For 13 crystals that contain scandium I computed the mean nearest-neighbour distances with SevenNet-0. The calculations were carried out in SevenNet 0.13.0, and the table summarizes the results. The mean atomic mass column requires no calculation, as it is determined by the formula of each crystal.

```
crystal              mean atomic mass (u)  mean nearest-neighbour distance (Å)
ScRu (CsCl type)                    73.01                               2.7825
LuSc7Te (P-6)                       68.58                               3.0762
Sc2ZnSe4 (spinel)                   67.31                               2.5629
LaScAlBiO6 (R3)                     51.58                               2.0539
ScTa2GaO8 (Cm)                      50.38                               1.9111
ScTaO4 (P2_1)                       48.32                               2.0333
ScCo2Si2 (I4/mmm)                   43.80                               2.3819
Sc2Ga2InN5 (Imm2)                   41.42                               2.1819
YScTi2O6 (P3m1)                     32.56                               2.1014
ScAl4GaIn2O12 (P1)                  32.21                               1.8429
ScAl3Ga2N6 (C2/m)                   29.12                               2.0343
Mg3Sc2Al3InO12 (Cm)                 26.22                               1.9507
ScAlB2N4 (P3m1)                     18.70                               1.6729
```

Crystals with a higher mean atomic mass tend to have a larger mean nearest-neighbour distance as well, although the trend is not strict. This does not hold for ScTa2GaO8 and YScTi2O6. Although ScTa2GaO8 has the higher mean atomic mass (50.38 u against 32.56 u), its mean nearest-neighbour distance (1.9111 Å) is smaller than that of YScTi2O6 (2.1014 Å). At 3.0762 Å, the mean nearest-neighbour distance of LuSc7Te is the largest in the table. The smallest mean nearest-neighbour distance, 1.6729 Å, belongs to ScAlB2N4.